Young's modulus, minimum optical phonon frequency and bulk modulus in a set of crystals that contain copper

We consider 14 crystals that contain copper. Their Young's modulus, minimum optical phonon frequency and bulk modulus were calculated with MACE at the MACE-MPA-0 level and are listed below.

```
crystal      structure  Young's modulus (GPa)  min. optical phonon at Γ (cm⁻¹)  bulk modulus (GPa)
In3CuAu2Sn6         Cm                  18.92                            15.15                  46
Li4Cu4As3P        Amm2                  59.62                            75.12                  54
Ce2CuS4         I4/mmm                  58.70                          -121.20                  71
FeCu3Sb2          P4mm                  78.90                            71.92                  86
In3CoCu           P3m1                  99.38                            84.70                  87
ThCu2           P6/mmm                  85.84                           109.99                 101
AlInCu2O4         C2/m                 138.28                            81.26                 141
Al8Cu2PtIr        C222                 140.89                            65.97                 149
Ni2Cu3            Immm                 157.62                            98.56                 149
NbCu5             R-3c                 107.84                            59.38                 150
Al5CuRu4         P-6m2                 191.36                            53.93                 156
CoCuPd           P-3m1                 176.51                            52.49                 165
FeCo3Cu3Mo       P-4m2                 202.91                           113.62                 170
NiCuRu            I4mm                 215.04                           137.26                 193
```

In general, a higher Young's modulus goes together with a higher bulk modulus. Al8Cu2PtIr and NbCu5 form an exception: with Young's modulus values of 140.89 GPa and 107.84 GPa, the bulk modulus of Al8Cu2PtIr (149 GPa) is lower than that of NbCu5 (150 GPa). The Young's modulus is highest for NiCuRu, at 215.04 GPa, and lowest for In3CuAu2Sn6, at 18.92 GPa. In the table of phonon frequencies, a negative value denotes an imaginary frequency. Its presence means that the structure is not stable in this form.